### Calculated net spin moment per atom and band gap for crystals of two elements

For 7 crystals of two elements I calculated the net spin moment per atom and band gap with HSE03, using the unnamed plane-wave code, and collected the results below. All structures come from an earlier relaxation with PBE. The mean atomic mass is simply taken from each formula and isn't part of the calculated results.

```
crystal	net moment per atom (μB)	mean atomic mass (u)	band gap (eV)
Cr2S3 (R-3)	0.000	40.03	1.1
VO2 (P4_2/mnm)	0.333	27.65	0.0
MnO (R-3m)	0.000	35.47	2.7
V6O13 (C2/m)	0.210	27.03	0.0
CoO (rock salt)	1.500	37.47	0.0
FeO (rock salt)	2.001	35.92	0.0
NiO (NiAs type)	0.000	37.35	4.0
```

Band gap and net spin moment per atom tend to move in opposite directions here. The crystals with a larger band gap mostly show a smaller net spin moment per atom.